The table covers 13 crystals of space group Cm. Their formation energy, density, effective electron mass and volume per atom were not measured but calculated, using PBE as implemented in CP2K.

| crystal | formation energy (eV/atom) | density (g/cm³) | electron mass (mₑ) | volume per atom (Å³) |
|---|---|---|---|---|
| AlGaIn4N6 | −0.224 | 6.1 | 0.05 | 14.5 |
| Al4SbAs2P | −0.428 | 3.5 | 0.14 | 24.5 |
| Al5Ga3As7P | −0.460 | 4.0 | 0.08 | 23.4 |
| Al6Ga2As7P | −0.479 | 3.8 | 0.10 | 23.3 |
| Al2Ga2AsP3 | −0.517 | 3.5 | 0.13 | 21.6 |
| Y2GaN3 | −1.117 | 5.0 | 0.28 | 15.9 |
| Zn3SnO4 | −1.209 | 5.7 | 0.60 | 13.9 |
| Zr4SN4O | −1.880 | 4.5 | 0.64 | 17.2 |
| Ga2SiGeO7 | −1.910 | 4.6 | 0.31 | 11.5 |
| Al2SiGeO7 | −2.450 | 3.7 | 0.45 | 10.8 |
| TaVO5 | −2.574 | 5.6 | 3.49 | 13.2 |
| Y2HfGeO7 | −3.063 | 5.3 | 0.50 | 15.4 |
| LuScTa2O8 | −3.240 | 6.8 | 1.00 | 14.4 |

The effective electron mass was largest for TaVO5 and smallest for AlGaIn4N6, with values of 3.49 mₑ and 0.05 mₑ. Where the effective electron mass was larger, the formation energy was mostly lower. Al4SbAs2P and Al6Ga2As7P did not fit this. The effective electron mass of Al4SbAs2P was larger (0.14 mₑ against 0.10 mₑ), but its formation energy, −0.428 eV/atom, was higher than the −0.479 eV/atom of Al6Ga2As7P. Averaged over the 7 crystals that contain oxygen, the effective electron mass was 1.00 mₑ. For the remaining crystals the mean was 0.13 mₑ. PBE usually gives volumes slightly larger than measured, and so densities slightly too low.